Calculations with r2SCAN in VASP gave the density of states near the Fermi level and formation energy shown here. The set covers 14 crystals that contain nitrogen. Mean atomic mass comes from the formula, not from the calculations.

| crystal | structure | mean atomic mass (u) | DOS within 0.2 eV of the Fermi level (states/eV per atom) | formation energy (eV/atom) |
|---|---|---|---|---|
| AgNO3 | R-3c | 33.97 | 1.042 | 1.343 |
| Ga5As2PN2 | R3m | 55.74 | 0.068 | −0.242 |
| B5As2N3 | Imm2 | 24.59 | 0.025 | −0.271 |
| VRuN | I-4m2 | 55.34 | 0.784 | −0.421 |
| Al2GaSbN2 | Cm | 45.58 | 0.142 | −0.555 |
| TiMoN | I-4m2 | 52.61 | 0.469 | −0.924 |
| ZrNb2CN2 | I4/mmm | 52.84 | 0.377 | −1.181 |
| HfNb2V2N5 | R3m | 53.62 | 0.590 | −1.301 |
| TaV2N3 | R32 | 54.14 | 0.076 | −1.353 |
| ZrHf2TiN2 | Amm2 | 87.35 | 0.412 | −1.407 |
| Hf3Nb2N5 | R-3m | 79.13 | 0.335 | −1.660 |
| ZrHf2CN2 | I4mm | 81.37 | 0.238 | −1.764 |
| ZrHf2NbN4 | Cmmm | 74.64 | 0.361 | −1.792 |
| Zr2Hf2CN3 | R-3m | 74.18 | 0.284 | −1.821 |

The density of states near the Fermi level spans from 0.025 states/eV per atom for B5As2N3 to 1.042 states/eV per atom for AgNO3. In this set, the density of states near the Fermi level does not follow the formation energy. Calculations of this kind do not show whether all of these crystals can be made. Some of them exist only on paper.